Elastic constant C12, minimum optical phonon frequency, formation energy and elastic constant C44 across crystals of three elements

Calculated elastic constant C12, minimum optical phonon frequency, formation energy and elastic constant C44 for 8 crystals of three elements follow. Method: PET-OMAD-S, program: UPET 0.3.1.

```
crystal	structure	C12 (GPa)	min. optical phonon at Γ (cm⁻¹)	formation energy (eV/atom)	C44 (GPa)
Ca2CdH6	I4/mmm	8.54	-305	-0.306	2.3
LaScPb	I4/mmm	9.02	47	-0.489	8.2
Al4Cu11Ag	P-4m2	119.02	70	-0.172	82.6
Mg2ZnAg	Heusler	56.56	92	-0.160	51.2
Zr2Al3Ga3	I-4m2	55.80	104	-0.526	71.7
Al2W5Mo	P-4m2	125.02	116	-0.070	106.1
VMoC	I-4m2	142.82	143	-0.257	74.7
GeSiC2	P-4m2	32.08	279	0.059	201.1
```

The table shows a tendency for minimum optical phonon frequency to follow elastic constant C44. Crystals with a higher elastic constant C44 mostly have a higher minimum optical phonon frequency. Al4Cu11Ag and Zr2Al3Ga3 go against this tendency. Al4Cu11Ag has the higher elastic constant C44 (82.6 GPa against 71.7 GPa), yet its minimum optical phonon frequency is lower: 70 cm⁻¹ against 104 cm⁻¹. At the top of the elastic constant C44 range is GeSiC2 with 201.1 GPa. At the bottom is Ca2CdH6 with 2.3 GPa. A minus sign in the phonon frequency column denotes an imaginary frequency, which indicates that the structure is not stable in its current form.